### A comparison of density of states near the Fermi level and change in volume per atom for point defects in crystals that contain palladium

For this report, the density of states near the Fermi level and change in volume per atom of 18 point defects in crystals that contain palladium were calculated with r2SCAN using the unnamed code, and the results are collected in the following table.

```
crystal	crystal structure	defect	DOS within 0.4 eV of the Fermi level (states/eV per atom)	change in volume (%)
FePd3	Cu3Au type	25% Ni	0.8	-0.62
LaPd2Ge2	I4/mmm	Ba-doped, cell of 25 atoms	0.6	1.76
Au2PdSn3	R-3c	8.33% Ga	0.3	-1.42
CaPd5Se	P4/mmm	Al-doped, cell of 28 atoms	0.4	-2.18
ZrPd7As2	I4/mmm	Ta-doped, cell of 50 atoms	0.4	-0.33
In3Pd2	P-3m1	3.7% Pb	0.3	0.79
Pd4S	P-42_1c	O-doped, cell of 40 atoms	0.6	-0.84
PdTe	NiAs type	Se-doped, cell of 32 atoms	0.5	-0.91
PdSe2	Pa-3	3.12% Sb	0.5	0.54
Fe3Co5Pd2	P3m1	16.7% Al	0.9	0.79
BaPdSiGe2	I4mm	Sn-doped, cell of 25 atoms	0.3	1.66
GaNiPdAs	Pmn2_1	Ag-doped, cell of 32 atoms	0.3	0.88
Pd9Sn2Bi	P4/mmm	12.5% Cd	0.3	-0.18
Co2NiPdGe4	Pm	25% Cu	0.3	1.22
Ga5Pd	I4/mcm	Pb-doped, cell of 24 atoms	0.2	4.39
MgPd3	Cu3Au type	11.1% Ce	0.8	1.80
Mg2Pd3Si	R-3m	Ge-doped, cell of 24 atoms	0.2	0.89
Cu3Pd	R-3m	25% Zn, −1% biaxial strain in the (111) plane	0.3	-0.69
```

There is no clear link between the density of states near the Fermi level and the change in volume per atom in the data collected here. Among the 3 crystals that contain germanium, the change in volume per atom averages 1.55 %, whereas the other crystals average 0.19 %.